The table below lists the density, Poisson's ratio and shear modulus of 14 crystals of space group Pm-3m, all calculated with PET-OMAD-S in UPET.

| crystal | density (g/cm³) | Poisson's ratio | shear modulus (GPa) |
|---|---|---|---|
| Cs3KCl4 | 3.1 | 0.2821 | 7 |
| Sc3InN4 | 5.5 | 0.2190 | 137 |
| Sc4SN3 | 4.2 | 0.1787 | 135 |
| Y4Sb3P | 5.8 | 0.2499 | 39 |
| K8Te3Se | 2.5 | 0.2878 | 7 |
| Li8Te3S | 3.2 | 0.2224 | 19 |
| Ba4TeS3 | 4.6 | 0.2735 | 22 |
| Li8TeS3 | 2.3 | 0.2045 | 26 |
| HfTi3C4 | 7.3 | 0.2285 | 146 |
| Hf3NbC4 | 11.8 | 0.2279 | 165 |
| K8TeSe3 | 2.4 | 0.2915 | 8 |
| Ba3MgS4 | 4.0 | 0.2664 | 27 |
| LaY3Se4 | 6.2 | 0.3612 | 25 |
| Cs3KBr4 | 3.6 | 0.2986 | 6 |

Crystals with a higher shear modulus tend to have a higher density as well. Not every pair follows the trend. Compare Li8TeS3 and Cs3KBr4: the shear modulus is 26 GPa for Li8TeS3 and 6 GPa for Cs3KBr4, while the density is 2.3 g/cm³ and 3.6 g/cm³, so here the density is lower for the crystal whose shear modulus is higher. Grouping the crystals gives the following means for the density: 3.0 g/cm³ for the 5 that contain tellurium, and 5.7 g/cm³ for the remainder.